# Band gap and electron affinity for a set of films with (001) faces

For 8 films with (001) faces, the band gap and electron affinity were calculated with HSE06, using Quantum ESPRESSO, and are collected in the table below. The structures used here come from an earlier relaxation with PBE.

| crystal | crystal structure | film | band gap (eV) | electron affinity (eV) |
|---|---|---|---|---|
| CsCl(001) | – | 11 Å, Cs at the surface | 5.7 | 0.9 |
| KBH4(001) | F-43m | 10.0 Å | 6.9 | 0.7 |
| Sr2Ca3Br10(001) | – | 11 Å, Sr at the surface | 5.1 | 1.7 |
| CsAg2Cl3(001) | – | 11 Å, Ag at the surface | 2.6 | 5.2 |
| LuN(001) | rock salt | 14.3 Å | 1.2 | 2.7 |
| CaBr2(001) | – | 11 Å, Ca at the surface | 5.2 | 1.9 |
| SrS(001) | rock salt | 12.1 Å | 3.6 | 1.6 |
| ScN(001) | rock salt | 11.3 Å | 1.0 | 3.1 |

Crystals with a larger band gap tend to have a smaller electron affinity, though not without exception. Compare CaBr2(001) with SrS(001): the band gap is larger for CaBr2(001) (5.2 eV) than for SrS(001) (3.6 eV), while the electron affinity of CaBr2(001) (1.9 eV) is larger than that of SrS(001) (1.6 eV). This is an exception to the tendency.